## Crystals that contain selenium: calculated band gaps

We calculate the band gaps of 13 crystals that contain selenium with r2SCAN in GPAW 26.7.0, and the table below gives the results. Before these calculations, r2SCAN+D3(BJ) relaxes all crystal structures. We take the mean atomic mass from the formula, not from the calculations.

```
crystal       structure  mean atomic mass (u)  band gap (eV)
ZnSe        zinc blende                  72.2           1.95
Pt3TeSe4S            Cm                 117.9           0.00
MoSe2          P6_3/mmc                  84.6           0.96
ZnSe             P6_222                  72.2           1.32
WMoSe3S              Pm                  91.5           0.96
Ga2SeS             P3m1                  62.6           1.66
HfSeS             P-3m1                  96.5           0.67
WSeS                 Pm                  98.3           1.02
In2SeS             P3m1                  85.2           1.01
GaInSe2            P3m1                  85.6           0.90
TaMoTe2Se2         P3m1                 115.0           0.00
TaW3SeS7           P3m1                  86.3           0.00
ZrSnSeS3           P3m1                  64.2           1.02
```

Crystals with a larger band gap mostly have a lower mean atomic mass. WSeS and GaInSe2 go against this tendency: WSeS has the larger band gap (1.02 eV against 0.90 eV), yet its mean atomic mass is higher, 98.3 u against 85.6 u. The tendency fails for HfSeS and TaW3SeS7 too. Here HfSeS reaches the larger band gap (0.67 eV against 0.00 eV), and yet the mean atomic mass of HfSeS is higher than that of TaW3SeS7, at 96.5 u compared with 86.3 u. Whether all of these crystals can be made lies outside what such calculations show, and some are known only on paper.